The following table holds results for 7 crystals of two elements, namely their elastic constant C11, Fermi velocity and density of states near the Fermi level. These were computed with PBE+D3(BJ) in VASP. The mean atomic mass in the table is not a result of the calculations. It follows directly from the chemical formula.

```
crystal  structure  C11 (GPa)  mean Fermi velocity (×10⁵ m/s)  DOS within 0.2 eV of the Fermi level (states/eV per atom)  mean atomic mass (u)
PtPb2       I4/mmm         83                           7.501                                                        0.6                203.16
PdTe2    CdI2 type        127                           6.800                                                        0.5                120.54
PdPb2       I4/mmm         90                           7.947                                                        0.6                173.61
HfTe2    CdI2 type         79                           5.130                                                        0.3                144.56
GeSe2    CdI2 type        108                           3.344                                                        0.3                 76.86
CuO       P4_2/mmc        211                           2.920                                                        0.6                 39.77
TiTe2    CdI2 type         89                           4.556                                                        0.5                101.02
```

As a general tendency, the mean atomic mass and the elastic constant C11 move in opposite directions: crystals whose mean atomic mass is higher usually have a lower elastic constant C11. HfTe2 and PtPb2 are one counterexample. The mean atomic mass of PtPb2 (203.16 u) is higher than that of HfTe2 (144.56 u), but the elastic constant C11 of PtPb2 (83 GPa) is higher than that of HfTe2 (79 GPa). Of the crystals in the table, CuO has the highest elastic constant C11, at 211 GPa, and HfTe2 has the lowest, at 79 GPa.